A table of band gap and effective electron mass for crystals that contain aluminium

The table below lists the band gap and effective electron mass of 8 crystals that contain aluminium, all calculated with PW91 in SIESTA. Band gaps calculated with PW91 are usually smaller than measured ones.

| crystal | structure | band gap (eV) | electron mass (mₑ) |
|---|---|---|---|
| YAl2InN4 | Cmmm | 0.767 | 0.138 |
| Sr2TaAlO6 | P4/mmm | 1.017 | 0.416 |
| ScAlO3 | R32 | 4.343 | 1.850 |
| AlInAs2 | R3m | 0.335 | 0.031 |
| Y2Al5InN8 | R-3m | 0.872 | 0.418 |
| ScAlIn2O6 | R3 | 2.268 | 0.315 |
| Sr6AlGaN6 | P-6 | 0.552 | 0.195 |
| Al7As2P3N2 | Imm2 | 0.380 | 0.187 |

Next, compare effective electron mass and band gap. In this table, a larger effective electron mass usually goes along with a larger band gap. Not every pair follows it. Compare Y2Al5InN8 and ScAlIn2O6: the effective electron mass of Y2Al5InN8 is 0.418 mₑ, that of ScAlIn2O6 is 0.315 mₑ, but for the band gap we find 0.872 eV for Y2Al5InN8 and 2.268 eV for ScAlIn2O6, so the band gap of Y2Al5InN8 is smaller.